The following table contains calculated values of the distance to the site's neighbours and change in volume per atom for 9 point defects in crystals that contain tellurium. The calculations were carried out in the unnamed plane-wave code with rVV10.

| crystal | crystal structure | defect | mean distance to neighbours (Å) | change in volume (%) |
|---|---|---|---|---|
| Bi3Te2S | P-3m1 | Sn-doped, cell of 36 atoms | 3.195 | −0.4 |
| BiSbTe3 | R3m | Ge-doped, cell of 35 atoms | 3.122 | −1.5 |
| Sb2Te3 | R-3m | Li-doped, cell of 35 atoms | 3.067 | −1.5 |
| Ge8Te3Se3S2 | Pm | 6.25% Bi | 2.993 | 0.8 |
| HfTe2 | CdI2 type | Nb-doped, cell of 27 atoms | 2.877 | −1.7 |
| WMo3Te8 | P-6m2 | Sb-doped, cell of 36 atoms | 2.777 | −0.7 |
| InGe2SbTe5 | P3m1 | Al-doped, cell of 36 atoms | 2.776 | −0.6 |
| Sb2Te2Se | R-3m | S-doped, cell of 35 atoms | 2.728 | −1.0 |
| MoTe2 | P6_3/mmc | 2.78% Se | 2.587 | −0.5 |

Of the crystals listed, Sn-doped Bi3Te2S has the largest distance to the site's neighbours, at 3.195 Å, and MoTe2 with 2.78% Se the smallest, at 2.587 Å. The distance to the site's neighbours and the change in volume per atom do not appear to be related in any clear way here.